For 12 crystals of space group R-3m, we calculated effective hole mass and minimum direct gap with r2SCAN in VASP. The results are in the table.

```
crystal    hole mass (mₑ)  minimum direct gap (eV)
HgPb3Se4              0.5                    0.721
In3BN4                0.6                    0.831
Na4HgP2               0.8                    1.492
ZnGeN2                0.6                    1.544
Sc4AlN5               0.4                    1.717
ScCuS2                0.5                    2.139
AlCuS2                0.7                    2.316
NaSbN2                1.8                    2.518
Mg3ZnS4               1.0                    2.674
AlBN2                 0.7                    3.934
Mg6ZnO7               1.6                    4.295
Ba2CaB2O6             1.6                    4.994
```

- In most cases, the crystal with the larger effective hole mass also has the larger minimum direct gap.
- In3BN4 and Sc4AlN5 break the trend. With 0.6 mₑ, the effective hole mass of In3BN4 is larger than the 0.4 mₑ of Sc4AlN5. The minimum direct gap of In3BN4 is smaller, though: 0.831 eV against 1.717 eV.
- In effective hole mass, Sc4AlN5 sits at the bottom with 0.4 mₑ. NaSbN2 sits at the top with 1.8 mₑ.